## Computed effective hole mass and minimum direct gap for a set of single layers

Calculated effective hole mass and minimum direct gap are given below for 13 single layers. All values were obtained with LDA using SIESTA.

```
crystal   hole mass (mₑ)  minimum direct gap (eV)
Sn3PbO4            3.663                      2.7
MoSe2              0.691                      1.6
WMoSe4             0.595                      1.6
Cu2WS4             0.533                      2.0
SnS2               0.427                      1.7
WS2                0.421                      2.0
HfIN               0.412                      2.1
GeAs               0.356                      1.6
ZrSn2S6            0.313                      1.2
BaIn2Te4           0.312                      0.8
GeS                0.143                      1.3
GeSe               0.123                      1.0
GeTe               0.083                      0.8
```

The effective hole mass is largest for Sn3PbO4, at 3.663 mₑ, and smallest for GeTe, at 0.083 mₑ. The minimum direct gap and the effective hole mass tend to go up and down together across the table. MoSe2 and HfIN run against this trend. The effective hole mass of MoSe2 is larger (0.691 mₑ versus 0.412 mₑ), while its minimum direct gap is smaller (1.6 eV versus 2.1 eV). Crystals that contain tin, of which there are 3, have a mean effective hole mass of 1.468 mₑ. The rest average 0.367 mₑ.